### The calculated Debye temperatures of a set of crystals that contain arsenic

Using PET-MAD-S 1.6 in UPET, we calculated the Debye temperatures of 8 crystals that contain arsenic, and the results are collected in the table below. Unlike the other columns, the mean atomic mass was not calculated but simply read off the chemical formula.

| crystal | structure | mean atomic mass (u) | elastic Debye temperature (K) |
|---|---|---|---|
| Bi7As | R3m | 192.22 | 123.30 |
| Al3AsPN | Imm2 | 33.47 | 551.87 |
| Ga4As3P | Pmm2 | 66.83 | 341.44 |
| AlGa2In4As7 | C2 | 82.15 | 273.63 |
| Al2GaInSbAs3 | P1 | 73.13 | 294.41 |
| Zn2Sn2SbAsP2 | P1 | 78.35 | 286.87 |
| Al3Ga3AsN5 | P3m1 | 36.26 | 585.58 |
| MgIn2SnAs4 | Aem2 | 84.04 | 235.70 |

For Debye temperature, Al3Ga3AsN5 sits at the upper end of the table with 585.58 K and Bi7As at the lower end with 123.30 K. As a loose trend, the mean atomic mass is lower in those crystals whose Debye temperature is higher. One pair that breaks the pattern is Al3Ga3AsN5 and Al3AsPN. Although Al3Ga3AsN5 has a higher Debye temperature (585.58 K, compared with 551.87 K for Al3AsPN), its mean atomic mass is higher (36.26 u, compared with 33.47 u).